This table contains mean nearest-neighbour distance and band gap of 11 crystals of space group P4/nbm, computed at the PBEsol level with VASP.

```
crystal    mean nearest-neighbour distance (Å)  band gap (eV)
PtGe4                                    2.593           0.00
PtSn4                                    2.798           0.00
MnFeB                                    2.098           0.00
ZrTiO4                                   1.918           2.93
LaGa6                                    2.581           0.00
LaIn6                                    2.925           0.00
HfTiO4                                   1.916           2.96
PtPb4                                    2.901           0.00
SrHf2PbO6                                2.176           3.25
LaSi6                                    2.569           0.00
PtBi4                                    2.916           0.00
```

Where the band gap is larger, the mean nearest-neighbour distance is usually smaller. An exception is seen for SrHf2PbO6 and ZrTiO4: SrHf2PbO6 has the larger band gap of the two (3.25 eV against 2.93 eV), yet its mean nearest-neighbour distance is larger (2.176 Å against 1.918 Å). The largest mean nearest-neighbour distance in the table is found for LaIn6 (2.925 Å), the smallest for HfTiO4 (1.916 Å).